This memo covers 7 crystals of space group P3m1. Their c-axis lattice thermal conductivity at 300 K and band gap were calculated with the unnamed plane-wave code using PBEsol, and the results are tabulated below.

```
crystal      c-axis lattice thermal conductivity at 300 K (W/(m K))  band gap (eV)
AlIn2Sb2As                                                      7.8           0.00
AlGaInSb3                                                      10.7           0.00
Ga2In4As3P3                                                    11.2           0.00
Al2GaInP4                                                      18.9           1.07
AlIn3P4                                                        25.0           1.04
Al2GaInN4                                                      45.0           1.11
Si5Ge                                                          45.4           0.43
```

On the whole, crystals with a larger band gap also have a higher c-axis lattice thermal conductivity at 300 K. Compare Al2GaInP4 with Si5Ge: band gap 1.07 eV against 0.43 eV, c-axis lattice thermal conductivity at 300 K 18.9 W/(m K) against 45.4 W/(m K). Here the larger band gap comes with a lower c-axis lattice thermal conductivity at 300 K, contrary to the tendency.